**Crystals of three elements and their volume per atom and formation energy**

The numbers below are calculated, not measured. They give volume per atom and formation energy for 16 crystals of three elements, from r2SCAN runs in the unnamed plane-wave code.

\begin{tabular}{lrrr}
\hline
crystal & structure & volume per atom (Å³) & formation energy (eV/atom) \\
\hline
NiPt3W & Cm & 14.36 & -0.25 \\
Pb2TeSe & Pmmm & 32.18 & -0.58 \\
ThRu2Sn2 & I4/mmm & 21.59 & -0.35 \\
IrGeP & Pmn2\_1 & 15.92 & -0.54 \\
La3AlO & Pm-3m & 25.58 & -1.46 \\
InAu2Sn & P3m1 & 23.90 & -0.04 \\
Ta5RuW4 & P4/mmm & 16.58 & -0.19 \\
MgHfO3 & I4/mcm & 12.23 & -3.07 \\
TaVO4 & Cmc2\_1 & 11.64 & -2.76 \\
GaIn4P5 & R3m & 24.66 & -0.38 \\
Pt8Si5Ge3 & Pm & 15.60 & -0.61 \\
TaVNi4 & Pmmn & 12.11 & -0.25 \\
Ni3Au3Sn2 & R-3m & 16.22 & 0.00 \\
ZrTiGe & P4/nmm & 18.48 & -0.49 \\
Al3Ga2As5 & R3m & 22.84 & -0.56 \\
Nb4CN2 & I4/mmm & 12.16 & -0.98 \\
\hline
\end{tabular}

TaVO4 has the smallest volume per atom here, 11.64 Å³. At the other end is Pb2TeSe, with 32.18 Å³. Sorting by volume per atom doesn't put the formation energies in any clear order. A similar volume per atom doesn't mean a similar formation energy. MgHfO3 has 12.23 Å³ and TaVNi4 has 12.11 Å³, yet their formation energies are -3.07 eV/atom and -0.25 eV/atom. The mean volume per atom is 13.44 Å³ for the 3 crystals that contain tantalum. For all others it is 19.67 Å³.